Crystals of space group Pm that contain oxygen: maximum atomic spin moment and band gap

Calculated values (HSE06, the unnamed code) of the maximum atomic spin moment and band gap are tabulated for 9 crystals of space group Pm that contain oxygen. Relaxation of the structures had been done with PBEsol in advance. Mean atomic masses are taken from the formulas, not from the calculations.

| crystal | mean atomic mass (u) | max. spin moment of an atom (μB) | band gap (eV) |
|---|---|---|---|
| Ba2VBiO6 | 63.06 | 0.494 | 0.000 |
| Hf2TiMoO8 | 52.40 | 1.092 | 1.947 |
| Ti2VWO8 | 38.21 | 1.423 | 0.000 |
| Nb2VWO8 | 45.72 | 1.470 | 0.000 |
| Mg3CoO4 | 24.48 | 2.471 | 3.270 |
| GdY3Sc4O12 | 39.79 | 6.923 | 6.315 |
| GdLu4Y3O12 | 65.79 | 6.924 | 6.146 |
| GdY3Ga4O12 | 44.74 | 6.928 | 5.769 |
| GdY3Al4O12 | 36.19 | 6.930 | 7.321 |

As a rule, the maximum atomic spin moment rises with the band gap in this table. Against the tendency, the maximum atomic spin moment of Hf2TiMoO8 is smaller than that of Nb2VWO8 (1.092 μB against 1.470 μB), although Hf2TiMoO8 has the larger band gap (1.947 eV against 0.000 eV).